**Table of work function and surface energy, films with (001) faces**

Calculations with r2SCAN in GPAW were carried out for 11 films with (001) faces. The table gives the resulting work function and surface energy.

| crystal | crystal structure | film | work function (eV) | surface energy (J/m²) |
|---|---|---|---|---|
| YS(001) | rock salt | 16.4 Å | 2.234 | 0.678 |
| TaC(001) | rock salt | 11.1 Å | 3.578 | 1.696 |
| Ti2Cu(001) | I4/mmm | 15.9 Å | 3.971 | 2.818 |
| TiSi(001) | Pnma | 9.9 Å | 4.119 | 2.564 |
| Al5Ni(001) | P2/m | 6.6 Å | 4.126 | 0.933 |
| Ti2AlCu(001) | P2_1/m | 22.5 Å | 4.127 | 2.553 |
| GaAu(001) | Pnma | 9.4 Å | 4.293 | 0.977 |
| Ga2Cu(001) | P4/mmm | 5.8 Å | 4.542 | 1.050 |
| Pd4S(001) | P-42_1c | 11.1 Å | 4.682 | 1.343 |
| Cu5Pt(001) | P2/m | 12.5 Å | 4.896 | 1.709 |
| Pt2Mo(001) | Immm | 4.1 Å | 5.693 | 2.576 |

The work function ranges from 2.234 eV for YS(001) to 5.693 eV for Pt2Mo(001). Within this set, the work function shows no evident dependence on the surface energy.